For 7 crystals that contain lanthanum, the volume per atom and density of states near the Fermi level given below were computed with VASP at the optB88-vdW level.

\begin{tabular}{lrr}
\hline
crystal & volume per atom (Å³) & DOS within 0.2 eV of the Fermi level (states/eV per atom) \\
\hline
LaCo2B2 (I4/mmm) & 13.25 & 0.4 \\
LaRu2Si2 (I4/mmm) & 18.00 & 0.4 \\
LaB2 (P6/mmm) & 13.78 & 0.6 \\
LaRhSi3 (I4mm) & 18.35 & 0.4 \\
LaTiO3 (cubic perovskite) & 12.29 & 0.4 \\
LaRhSn3 (I4mm) & 25.49 & 0.4 \\
LaMg3 (Fm-3m) & 26.06 & 0.5 \\
\hline
\end{tabular}

No consistent trend connects the volume per atom with the density of states near the Fermi level in the present data. Among the crystals considered, LaMg3 has the largest volume per atom (26.06 Å³), while LaTiO3 has the smallest (12.29 Å³).